Mean nearest-neighbour distance, density, formation energy and band gap of crystals of space group P-4m2 that contain oxygen

Below are rev-vdW-DF2 values of mean nearest-neighbour distance, density, formation energy and band gap for 9 crystals of space group P-4m2 that contain oxygen, obtained with VASP.

| crystal | mean nearest-neighbour distance (Å) | density (g/cm³) | formation energy (eV/atom) | band gap (eV) |
|---|---|---|---|---|
| TiGeO4 | 1.86 | 5.141 | −2.3769 | 1.9 |
| ZrGeO4 | 1.96 | 5.850 | −2.5024 | 1.0 |
| TaAlO4 | 1.92 | 7.582 | −2.9579 | 3.0 |
| YTaO4 | 2.11 | 8.067 | −3.2927 | 2.3 |
| HfGeO4 | 1.95 | 8.224 | −2.5604 | 1.0 |
| ZrHfO4 | 2.07 | 8.275 | −3.7100 | 4.3 |
| HfSnO4 | 2.05 | 8.765 | −2.7223 | 1.8 |
| Pb2TeO | 2.93 | 8.786 | −0.1501 | 0.0 |
| Pb2SeO | 2.75 | 8.814 | −0.4381 | 0.0 |

Band gap and formation energy tend to move in opposite directions across the table. One departure: TiGeO4 exceeds HfGeO4 in band gap (1.9 eV against 1.0 eV), while its formation energy of −2.3769 eV/atom is higher than the −2.5604 eV/atom of HfGeO4.